Computed elastic constant C12, elastic constant C33, mean nearest-neighbour distance and shear modulus for crystals that contain antimony

Below are 13 crystals that contain antimony with their elastic constant C12, elastic constant C33, mean nearest-neighbour distance and shear modulus, each calculated with PET-MAD-S 1.6 using UPET.

| crystal | C12 (GPa) | C33 (GPa) | mean nearest-neighbour distance (Å) | shear modulus (GPa) |
|---|---|---|---|---|
| BaPd2SbP (P4mm) | 12 | 61.1 | 2.70 | 24 |
| AlGa2Sb2N (I-4m2) | 59 | 100.3 | 2.37 | 24 |
| AlIn2Sb3 (P-3m1) | 33 | 72.7 | 2.94 | 24 |
| Al3GaInSb5 (R3m) | 31 | 94.9 | 2.68 | 25 |
| LiBeSb (P6_3/mmc) | 43 | 45.0 | 2.62 | 26 |
| Al2GaInSb4 (P3m1) | 33 | 101.0 | 2.69 | 26 |
| Ca2Sb (I4/mmm) | 19 | 103.5 | 3.21 | 28 |
| Ga4InSb3As2 (R3m) | 31 | 110.1 | 2.58 | 30 |
| Ga4SbAs4N (R3m) | 61 | 116.4 | 2.34 | 32 |
| Mg4GaSb (R-3m) | 24 | 91.7 | 2.75 | 32 |
| InBSbP (P3m1) | 46 | 195.6 | 2.19 | 42 |
| GaInB2Sb2P2 (P3m1) | 49 | 213.5 | 2.17 | 49 |
| GaIr2Sb (P-6m2) | 156 | 383.4 | 2.61 | 57 |

The table shows a tendency for the mean nearest-neighbour distance to be smaller when the elastic constant C12 is higher. Against the trend, the mean nearest-neighbour distance of GaIr2Sb is larger than that of InBSbP, 2.61 Å against 2.19 Å, although its elastic constant C12 is higher, 156 GPa against 46 GPa.